## The mean nearest-neighbour distance and surface energy of some films that contain antimony

The table lists the mean nearest-neighbour distance and surface energy of 14 films that contain antimony. All values were calculated with SevenNet-l3i5 in SevenNet.

```
crystal            crystal structure    film  mean nearest-neighbour distance (Å)  surface energy (J/m²)
FeSbS(010)                    P2_1/c   5.8 Å                               2.3148                  0.712
GaAlSb2(010)                  Pmc2_1   7.5 Å                               2.6355                  0.449
AuSn2Sb2(010)                   Aea2   6.6 Å                               2.7563                  0.108
PdSb2(001)                      Pa-3  12.9 Å                               2.7048                  0.408
GaSb(11-20)                 wurtzite  12.9 Å                               2.6521                  0.383
AlInSbAs(11-20)                  R3m   6.6 Å                               2.5753                  0.462
NaFe2Sb2(100)                 I4/mmm   3.5 Å                               2.5839                  0.706
Ga2SbAs(11-20)                   R3m   8.5 Å                               2.5082                  0.441
Li3Zn2SbO6(010)                 C2/m   4.6 Å                               1.9732                  0.940
AlInSbP(11-20)                   R3m   4.3 Å                               2.4683                  0.452
Li4CuAgSb2(11-20)                R3m   9.2 Å                               2.6687                  0.379
AlIn4Sb5(010)                     Cm   4.6 Å                               2.7668                  0.296
ScNiSb(110)             half-Heusler  19.2 Å                               2.6288                  1.234
Al4GaSb3P2(11-20)                R3m   6.2 Å                               2.5064                  0.529
```

In the table, the surface energy ranges from 0.108 J/m² for AuSn2Sb2(010) to 1.234 J/m² for ScNiSb(110). So ScNiSb(110) has the highest surface energy and AuSn2Sb2(010) the lowest surface energy. Crystals with a higher surface energy mostly have a smaller mean nearest-neighbour distance. This is a trend, not a strict rule. Compare ScNiSb(110) with AlInSbP(11-20). The surface energy is higher for ScNiSb(110) (1.234 J/m²) than for AlInSbP(11-20) (0.452 J/m²). But the mean nearest-neighbour distance of ScNiSb(110) (2.6288 Å) is larger than that of AlInSbP(11-20) (2.4683 Å).